**Results for crystals of four elements: effective hole mass and band gap**

The table below lists the effective hole mass and band gap I have calculated so far for 8 crystals of four elements, using PBE+D3(BJ) in CP2K. All structures were relaxed beforehand with r2SCAN, and I kept them fixed for the calculations reported here. Mean atomic masses follow from the formulas alone. They are not output of the calculations.

```json
[
  {"crystal": "MgAlInO4", "structure": "Imma", "hole mass (mₑ)": 1.4, "mean atomic mass (u)": 32.87, "band gap (eV)": 2.668},
  {"crystal": "Mg3TeSeS", "structure": "P3m1", "hole mass (mₑ)": 0.5, "mean atomic mass (u)": 51.92, "band gap (eV)": 1.535},
  {"crystal": "Al2GaAsP2", "structure": "Cm", "hole mass (mₑ)": 0.3, "mean atomic mass (u)": 43.43, "band gap (eV)": 1.541},
  {"crystal": "Mg2Cd4Te5S", "structure": "Cm", "hole mass (mₑ)": 0.2, "mean atomic mass (u)": 97.36, "band gap (eV)": 0.925},
  {"crystal": "Zn2CdHg2S5", "structure": "Imm2", "hole mass (mₑ)": 0.2, "mean atomic mass (u)": 80.47, "band gap (eV)": 0.597},
  {"crystal": "NaSrIn3P4", "structure": "P-43m", "hole mass (mₑ)": 0.2, "mean atomic mass (u)": 64.33, "band gap (eV)": 0.312},
  {"crystal": "GaIn2AsP2", "structure": "Cm", "hole mass (mₑ)": 0.1, "mean atomic mass (u)": 72.71, "band gap (eV)": 0.387},
  {"crystal": "AlGaInSb3", "structure": "Cc", "hole mass (mₑ)": 0.1, "mean atomic mass (u)": 96.13, "band gap (eV)": 0.355}
]
```

As far as I can see, the band gap tends to follow the effective hole mass: where the effective hole mass is larger, the band gap is usually larger too. The trend does not hold for NaSrIn3P4 and GaIn2AsP2. Although the effective hole mass of NaSrIn3P4 is larger (0.2 mₑ compared with 0.1 mₑ), its band gap of 0.312 eV is smaller than the 0.387 eV of GaIn2AsP2. The mean effective hole mass differs between the two groups, at 0.7 mₑ for the 3 crystals that contain magnesium and 0.2 mₑ for all others.